Crystals that contain antimony: density, volume per atom and formation energy

Below are the density, volume per atom and formation energy of 13 crystals that contain antimony. They were calculated, not measured. The method was PBEsol, and the program was VASP. The mean atomic mass depends only on the formula. It is not an output of the calculations.

| crystal | structure | density (g/cm³) | volume per atom (Å³) | formation energy (eV/atom) | mean atomic mass (u) |
|---|---|---|---|---|---|
| NaSbO3 | P4/mbm | 5.48 | 11.7 | -1.6287 | 38.55 |
| LiIn3Ni6Sb3 | P-6m2 | 8.60 | 15.9 | -0.2090 | 82.22 |
| InSbO4 | P3_121 | 5.01 | 16.6 | -1.2585 | 50.10 |
| Re2SbS2 | P2_1/m | 10.28 | 18.0 | -0.1815 | 111.66 |
| Al8SbAs3P4 | R3m | 3.18 | 22.4 | -0.4276 | 42.89 |
| NaLiSb2Se4 | Cm | 5.04 | 24.3 | -0.6159 | 73.67 |
| Al2SbP | Ima2 | 3.49 | 24.6 | -0.2655 | 51.67 |
| TaSbS5 | Amm2 | 4.16 | 26.4 | -0.2345 | 66.14 |
| AlIn7Sb2As6 | Pm | 5.44 | 29.1 | -0.1642 | 95.24 |
| Ga5InSb6 | Cm | 5.59 | 29.5 | -0.0928 | 99.50 |
| Ga2In2Sb3As | Cm | 5.61 | 29.9 | -0.1170 | 101.16 |
| GaIn4Sb3AsP | Cm | 5.52 | 30.1 | -0.1163 | 100.02 |
| In2CdSnSb4 | Cm | 5.70 | 34.5 | -0.0253 | 118.47 |

Sorted by volume per atom, the table starts with NaSbO3 at 11.7 Å³. It ends with In2CdSnSb4 at 34.5 Å³. The table shows a tendency. A larger volume per atom usually comes with a higher formation energy. NaLiSb2Se4 does not fit this pattern when set beside LiIn3Ni6Sb3. Its volume per atom is larger, 24.3 Å³ against 15.9 Å³. Its formation energy is lower, -0.6159 eV/atom against -0.2090 eV/atom. A further counterexample is Al2SbP compared with Re2SbS2. The volume per atom of Al2SbP is 24.6 Å³. The volume per atom of Re2SbS2 is 18.0 Å³. Even so, the formation energy of Al2SbP is lower: -0.2655 eV/atom for Al2SbP against -0.1815 eV/atom for Re2SbS2.